Each row is one of 12 films with (11-20) faces. The columns give the ionisation energy, band gap and electron affinity. These are calculated values, obtained with HSE06@PBE in GPAW. Before these calculations, all structures had been relaxed with PBEsol.

```
crystal            crystal structure                    film  ionisation energy (eV)  band gap (eV)  electron affinity (eV)
SrCdF4(11-20)                   R-3m                   7.9 Å                   8.375          6.131                   2.244
LiNbO3(11-20)                    R3c                   5.1 Å                   7.509          5.501                   2.007
LiTaO3(11-20)                    R3c                  10.3 Å                   8.013          5.312                   2.702
MgTe(11-20)                 wurtzite                  20.5 Å                   6.336          3.365                   2.971
Zn2Cd2TeS3(11-20)                  –  8 Å, Te at the surface                   6.463          3.118                   3.344
ZnCd2Te2Se(11-20)               P3m1                   6.6 Å                   5.811          2.253                   3.558
AlIn3P4(11-20)                  P3m1                  10.2 Å                   5.776          2.168                   3.608
CdTe(11-20)                 wurtzite                  13.8 Å                   5.735          2.074                   3.661
Si2Sn(11-20)                    P3m1         8.2 Å, H-capped                   4.979          1.770                   3.209
GaAlAs2(11-20)                   R3m                  12.1 Å                   5.493          1.550                   3.944
Al2SbP(11-20)                   P3m1                   6.1 Å                   5.415          1.073                   4.342
B2SbAs(11-20)                    R3m                   8.9 Å                   5.137          0.950                   4.188
```

Among these crystals, the band gap of SrCdF4(11-20) is largest, at 6.131 eV. The band gap of B2SbAs(11-20) is smallest, at 0.950 eV. Sorting by band gap roughly sorts by ionisation energy too. Crystals with a larger band gap mostly have a higher ionisation energy. One exception is Si2Sn(11-20). It has a larger band gap than Al2SbP(11-20) (1.770 eV against 1.073 eV), but its ionisation energy is lower (4.979 eV against 5.415 eV). Of the crystals listed, 3 contain aluminium. On average their band gap is 1.597 eV. The other crystals average 3.386 eV.